# Crystals of space group I-42d: density and minimum optical phonon frequency

The density and minimum optical phonon frequency of 7 crystals of space group I-42d were obtained from PET-OMAD-S+D3(BJ) calculations run in UPET 0.3.1, and the results are tabulated here.

```
crystal  density (g/cm³)  min. optical phonon at Γ (cm⁻¹)
GaCuSe2             5.82                            54.88
MgSiN2              3.20                           293.44
GaAlSb2             5.07                            55.67
Be2SeS              3.57                           153.54
CdSiP2              4.13                            58.09
ZnGeP2              4.34                            88.96
CdSiAs2             5.24                            38.74
```

Where the density was higher, the minimum optical phonon frequency was usually lower. The tendency did not hold for GaCuSe2 and CdSiAs2. GaCuSe2 had a density of 5.82 g/cm³ and a minimum optical phonon frequency of 54.88 cm⁻¹, while CdSiAs2 had 5.24 g/cm³ and 38.74 cm⁻¹, so the higher density came with the higher minimum optical phonon frequency. The calculated density was highest for GaCuSe2 (5.82 g/cm³) and lowest for MgSiN2 (3.20 g/cm³).